Listed below are the mean nearest-neighbour distance and lattice parameter c of 16 crystals of space group R3m that contain nitrogen. All values are calculated, with r2SCAN+SOC as the method and the unnamed code as the program.

```
crystal  mean nearest-neighbour distance (Å)  c (Å)
ZrTiCN                                 2.212  15.48
In2PN                                  2.273  19.16
ZrTaCN                                 2.232  15.80
AlBN2                                  1.642  13.97
TaNbCN                                 2.186  15.47
InBN2                                  1.703  15.50
In2AsN                                 2.296  19.71
ZrNbCN                                 2.249  15.81
HfTaCN                                 2.227  15.67
TaMoCN                                 2.134  15.43
MgZnIN                                 2.393  19.42
ZrHfCN                                 2.295  16.02
ZnAlSeN                                2.087  18.29
In2SbN                                 2.349  21.30
ScBN2                                  1.701  15.31
AgCSN                                  1.544  17.42
```

Among all entries, the lattice parameter c is largest for In2SbN, with 21.30 Å, and smallest for AlBN2, with 13.97 Å. The table shows a tendency for lattice parameter c and mean nearest-neighbour distance to increase together, though not without exceptions. One departure from the trend concerns AgCSN and ZrTiCN. With a lattice parameter c of 17.42 Å, AgCSN lies above ZrTiCN at 15.48 Å, but its mean nearest-neighbour distance, 1.544 Å, is smaller than that of ZrTiCN, 2.212 Å. A further exception is found for ZnAlSeN and ZrTaCN. The lattice parameter c of ZnAlSeN is larger (18.29 Å against 15.80 Å), yet its mean nearest-neighbour distance is smaller than that of ZrTaCN (2.087 Å against 2.232 Å). Taking separately the 4 crystals that contain indium, one obtains a mean lattice parameter c of 18.92 Å. The other crystals give a mean of 16.17 Å. In the series In2PN 19.16 Å, In2AsN 19.71 Å, In2SbN 21.30 Å, only one element changes, moving down a single group of the periodic table, and the lattice parameter c rises at each step.